## Results on volume per atom and band gap for crystals of two elements

For 15 crystals of two elements, the volume per atom and band gap have been calculated with PBE+D2, using Quantum ESPRESSO. The results are collected in the table below.

<table>
<tr><th>crystal</th><th>structure</th><th>volume per atom (Å³)</th><th>band gap (eV)</th></tr>
<tr><td>BN</td><td>zinc blende</td><td>5.9</td><td>4.478</td></tr>
<tr><td>AlN</td><td>zinc blende</td><td>10.5</td><td>3.317</td></tr>
<tr><td>FeS</td><td>NiAs type</td><td>11.9</td><td>0.000</td></tr>
<tr><td>FePd</td><td>WC type</td><td>13.4</td><td>0.000</td></tr>
<tr><td>FeS</td><td>rock salt</td><td>14.0</td><td>0.000</td></tr>
<tr><td>SiO2</td><td>Ima2</td><td>17.8</td><td>5.696</td></tr>
<tr><td>MoS2</td><td>P6_3/mmc</td><td>18.3</td><td>0.912</td></tr>
<tr><td>MoSe2</td><td>P6_3/mmc</td><td>20.6</td><td>0.844</td></tr>
<tr><td>NaCl</td><td>rock salt</td><td>22.6</td><td>5.073</td></tr>
<tr><td>MoTe2</td><td>P6_3/mmc</td><td>25.2</td><td>0.636</td></tr>
<tr><td>MgTe</td><td>rock salt</td><td>26.2</td><td>0.445</td></tr>
<tr><td>NaCl</td><td>P6_3/mmc</td><td>28.1</td><td>4.742</td></tr>
<tr><td>SnO2</td><td>Fd-3m</td><td>29.3</td><td>1.498</td></tr>
<tr><td>ZrTe2</td><td>CdI2 type</td><td>29.8</td><td>0.000</td></tr>
<tr><td>Nb2Se5</td><td>C2/m</td><td>33.5</td><td>0.000</td></tr>
</table>

Among all entries, the volume per atom is largest for Nb2Se5, with 33.5 Å³, and smallest for BN, with 5.9 Å³. The values of volume per atom and band gap do not appear to be related in any systematic way here. The volume per atom increases steadily along the series MoS2 18.3 Å³, MoSe2 20.6 Å³, MoTe2 25.2 Å³, in which one element is replaced by the next heavier member of its group. The 3 crystals that contain iron have a mean volume per atom of 13.1 Å³, compared with 22.3 Å³ for the others. It is generally the case that PBE+D2 gives band gaps smaller than those measured.